### Calculated mean nearest-neighbour distance, density and formation energy of crystals of space group P3m1

Calculations with PBE+D3(BJ) in VASP 6.6.1 have given us the mean nearest-neighbour distance, density and formation energy of 8 crystals of space group P3m1, which are set out in the table below. We list the mean atomic mass only for reference, since it follows from the chemical formula and not from the calculations.

| crystal | mean nearest-neighbour distance (Å) | mean atomic mass (u) | density (g/cm³) | formation energy (eV/atom) |
|---|---|---|---|---|
| Pt5Te4Se5S | 2.5794 | 127.51 | 10.02 | -0.3662 |
| ZrSn2Te3Se3 | 2.8026 | 105.37 | 6.38 | -0.5047 |
| TaWMo2Se8 | 2.5466 | 99.04 | 8.16 | -0.6692 |
| Mo4Te3Se5 | 2.5798 | 96.79 | 7.54 | -0.5040 |
| PtW2S6 | 2.4146 | 83.90 | 7.82 | -0.5464 |
| TiSn4Se2S8 | 2.5718 | 62.48 | 4.65 | -0.6369 |
| Zr2WMoS8 | 2.4840 | 59.89 | 5.14 | -1.1333 |
| Zn3Cu3S5O | 2.1407 | 46.92 | 4.47 | -0.3772 |

Among these crystals, Pt5Te4Se5S has the highest density, at 10.02 g/cm³, while Zn3Cu3S5O has the lowest, at 4.47 g/cm³. There is a general tendency for the density to be higher where the mean atomic mass is higher, even if not every crystal follows it. The comparison between ZrSn2Te3Se3 and PtW2S6 runs the other way. Although the mean atomic mass of ZrSn2Te3Se3 is higher, at 105.37 u against 83.90 u, its density is lower, at 6.38 g/cm³ against 7.82 g/cm³. That ZrSn2Te3Se3 is less dense than PtW2S6 even though its atoms are heavier follows from the volume per atom, 27.4 Å³ for ZrSn2Te3Se3 against 17.8 Å³ for PtW2S6. With density given by mass over volume per atom, the larger volume of ZrSn2Te3Se3 settles the comparison. If we group together the 3 crystals that contain tellurium, their mean density comes to 7.98 g/cm³, while the other crystals average 6.05 g/cm³.